Here we have 9 films with (110) faces, and for each of them the surface energy, work function and density of states near the Fermi level as calculated with PBE. The calculations were run in GPAW.

| crystal | crystal structure | film | surface energy (J/m²) | work function (eV) | DOS within 0.2 eV of the Fermi level (states/eV per atom) |
|---|---|---|---|---|---|
| Au(110) | fcc | 13.3 Å | 0.9 | 4.952 | 0.3 |
| YCu(110) | CsCl type | 12.3 Å | 1.1 | 3.260 | 0.8 |
| Ni2RuSi6(110) | Immm | 12.7 Å | 1.1 | 4.948 | 0.3 |
| LuH2(110) | fluorite | 3.5 Å | 1.1 | 2.438 | 0.3 |
| MoGe2(110) | I4/mmm | 7.1 Å | 1.6 | 4.309 | 0.8 |
| NiPd(110) | P4/mmm | 11.5 Å | 1.7 | 4.936 | 1.7 |
| Mo6C5(110) | C2/m | 13.3 Å | 1.9 | 3.936 | 0.6 |
| MnFe2Co(110) | P4mm | 6.0 Å | 2.6 | 4.723 | 1.4 |
| NiIr(110) | P4/mmm | 15.1 Å | 2.6 | 5.250 | 1.5 |

On the whole, crystals with a higher surface energy also have a higher density of states near the Fermi level, though the pattern is not without exceptions. The tendency does not always hold. For MnFe2Co(110) the surface energy is 2.6 J/m², for NiPd(110) it is 1.7 J/m². The density of states near the Fermi level of MnFe2Co(110) is 1.4 states/eV per atom, which is lower than the 1.7 states/eV per atom of NiPd(110).